Chlorine-doped crystals that contain tellurium: maximum gap near the Fermi level and change in volume per atom

We run GPAW with PBE on 6 chlorine-doped crystals that contain tellurium and report their calculated maximum gap near the Fermi level and change in volume per atom in the table.

\begin{tabular}{lrrrr}
\hline
crystal & crystal structure & defect & max. gap near the Fermi level (eV) & change in volume (\%) \\
\hline
Ge4TeSe2S & R3m & Cl-doped, cell of 32 atoms & 0.49 & 0.88 \\
Zn2TeS & R3m & Cl-doped, cell of 28 atoms & 0.39 & 3.23 \\
Ge2SnTe2Se & P3m1 & Cl-doped, cell of 24 atoms & 0.21 & -0.70 \\
ZnCdTeSe & R3m & Cl-doped, cell of 28 atoms & 0.57 & 1.70 \\
ZnCd3Te4 & P-43m & Cl-doped, cell of 32 atoms & 0.64 & 0.36 \\
Ga7Te10 & R32 & Cl-doped, cell of 34 atoms & 0.63 & 0.05 \\
\hline
\end{tabular}

We find no clear link between the maximum gap near the Fermi level and the change in volume per atom in this set. Cl-doped ZnCd3Te4 shows the largest maximum gap near the Fermi level in the table (0.64 eV), while Cl-doped Ge2SnTe2Se shows the smallest (0.21 eV).